Calculated volume per atom and formation energy of crystals that contain niobium

The volume per atom and formation energy of 7 crystals that contain niobium were calculated with BLYP by means of VASP 6.6.1. The values are reported in the table below.

```
crystal            volume per atom (Å³)  formation energy (eV/atom)
Ta5NbP6 (P-6)                      19.2                     -0.3802
TiNb2Si2 (P4/mbm)                  16.4                     -0.5478
Nb2AlN (R-3m)                      14.8                     -0.5757
Zr3NbC4 (Cmmm)                     13.0                     -0.9256
Hf3NbN4 (Pmmm)                     12.0                     -1.4868
NbN (WC type)                      11.5                     -1.0001
TaNbCN (P4/mmm)                    11.5                     -0.6872
```

A tendency is seen for the volume per atom to increase with the formation energy: crystals with a higher formation energy mostly show a larger volume per atom. An exception is provided by TaNbCN and Hf3NbN4. The formation energy is higher for TaNbCN, at -0.6872 eV/atom compared with -1.4868 eV/atom, yet the volume per atom of TaNbCN is smaller, at 11.5 Å³ compared with 12.0 Å³. The mean formation energy is -0.9375 eV/atom among the 4 crystals that contain nitrogen and -0.6179 eV/atom among the remaining ones.